VASP was used with PBEsol to calculate the densities of 15 crystals that contain silver. The table gives the results. Mean atomic mass depends only on the formula. It is not a result of the calculations.

| crystal | structure | density (g/cm³) | mean atomic mass (u) |
|---|---|---|---|
| AgAuPd2Ge2 | P3m1 | 11.455 | 110.5 |
| In3Ag6Au5 | P3m1 | 13.030 | 141.2 |
| Al2CuAgS4 | I-42m | 3.803 | 44.2 |
| K3Cr2AgO8 | P-3m1 | 3.483 | 32.7 |
| Li2Ag3Au3 | P-6m2 | 12.139 | 116.0 |
| KAgB2H8 | P3m1 | 1.917 | 14.7 |
| AlAg2Sn | P-6m2 | 7.366 | 90.4 |
| CuAg2Pb | Pmn2_1 | 11.243 | 121.6 |
| Na3Ag2 | P4/mmm | 3.936 | 56.9 |
| AgPb4 | Ccce | 11.061 | 187.3 |
| Rb2AgPdF6 | Fm-3m | 5.163 | 49.9 |
| TiAgS2 | P-3m1 | 5.467 | 55.0 |
| CuAg7O4 | R-3m | 7.364 | 73.6 |
| AgH2N | I-4 | 4.713 | 31.0 |
| CuAg2Sn | P3m1 | 9.400 | 99.5 |

Crystals with a higher density mostly have a higher mean atomic mass as well. Li2Ag3Au3 and AgPb4 break the tendency. With 12.139 g/cm³, the density of Li2Ag3Au3 is higher than the 11.061 g/cm³ of AgPb4. Its mean atomic mass, 116.0 u, is lower than the 187.3 u of AgPb4. Density is mean atomic mass divided by volume per atom. AgPb4 has the higher mean atomic mass. Its volume per atom is also larger, 28.123 Å³ against 15.875 Å³ for Li2Ag3Au3. The volume difference is large enough to make AgPb4 the less dense crystal. In density, In3Ag6Au5 leads the table with 13.030 g/cm³. KAgB2H8 comes last with 1.917 g/cm³. Averaged over the 3 crystals that contain gold, the density is 12.208 g/cm³. Averaged over the others, it is 6.243 g/cm³.